**Crystals of two elements: mean nearest-neighbour distance, maximum zone-centre phonon frequency without LO shift, electronic permittivity and birefringence**

The mean nearest-neighbour distance, maximum zone-centre phonon frequency without LO shift, electronic permittivity and birefringence shown for these 6 crystals of two elements come from r2SCAN calculations run in the unnamed code.

| crystal | structure | mean nearest-neighbour distance (Å) | max. phonon at Γ, no LO shift (cm⁻¹) | electronic relative permittivity | birefringence, extraordinary less ordinary index |
|---|---|---|---|---|---|
| AgI | zinc blende | 2.8484 | 96.0 | 4.634 | 0.000 |
| GeSe2 | I-42d | 2.3716 | 293.7 | 6.522 | 0.066 |
| Na2O | antifluorite | 2.3803 | 298.0 | 2.860 | 0.000 |
| ZrO2 | P4_2/nmc | 2.0738 | 647.1 | 5.075 | -0.130 |
| AlN | P6_3/mmc | 1.9009 | 703.7 | 4.303 | 0.094 |
| GeC | P3m1 | 1.9761 | 790.9 | 7.586 | 0.035 |

GeC has the highest maximum zone-centre phonon frequency without LO shift in the table (790.9 cm⁻¹). The lowest belongs to AgI (96.0 cm⁻¹). As a rule, the mean nearest-neighbour distance is smaller where the maximum zone-centre phonon frequency without LO shift is higher, with some exceptions. Na2O runs against this: its maximum zone-centre phonon frequency without LO shift is higher than that of GeSe2 (298.0 cm⁻¹ against 293.7 cm⁻¹), yet its mean nearest-neighbour distance is larger (2.3803 Å against 2.3716 Å).